### A look at the surface energy, electron affinity and minimum direct gap of films that contain phosphorus

I ran PBE calculations in VASP for 13 films that contain phosphorus, and the table collects the resulting surface energy, electron affinity and minimum direct gap.

| crystal | crystal structure | film | surface energy (J/m²) | electron affinity (eV) | minimum direct gap (eV) |
|---|---|---|---|---|---|
| Li3PS4(100) | I-42m | 11.2 Å | 0.4 | 3.623 | 2.195 |
| Ga4As3P(11-20) | R3m | 4.0 Å | 0.5 | 3.694 | 1.807 |
| Ga2AsP(11-20) | P3m1 | 7.9 Å | 0.5 | 3.792 | 1.759 |
| AlP(110) | zinc blende | 15.6 Å | 0.9 | 4.454 | 1.678 |
| Ga3In2P5(100) | Imm2 | 8.0 Å | 0.6 | 3.902 | 1.427 |
| BP(11-20) | wurtzite | 14.4 Å | 1.6 | 4.411 | 1.322 |
| K3GaP2(110) | C2/c | 21.8 Å | 0.2 | 2.349 | 1.201 |
| InP(110) | zinc blende | 10.5 Å | 0.6 | 4.131 | 1.052 |
| GaIn2SbP2(11-20) | P3m1 | 8.5 Å | 0.3 | 3.946 | 0.908 |
| Al2Ga3P5(100) | I-4m2 | 5.8 Å | 0.9 | 5.011 | 0.731 |
| In5As2P2N(11-20) | R3m | 6.2 Å | 0.5 | 4.399 | 0.690 |
| Al6Sb2AsP3(100) | C2 | 6.1 Å | 0.7 | 4.910 | 0.557 |
| RuP4(001) | P-1 | 18.8 Å | 1.4 | 4.640 | 0.456 |

I see a general tendency for the surface energy to be higher when the electron affinity is larger. It is a tendency, not a law. GaIn2SbP2(11-20) and Ga4As3P(11-20) break the pattern. With 3.946 eV, GaIn2SbP2(11-20) has the larger electron affinity (against 3.694 eV for Ga4As3P(11-20)), while its surface energy of 0.3 J/m² is lower than the 0.5 J/m² of Ga4As3P(11-20).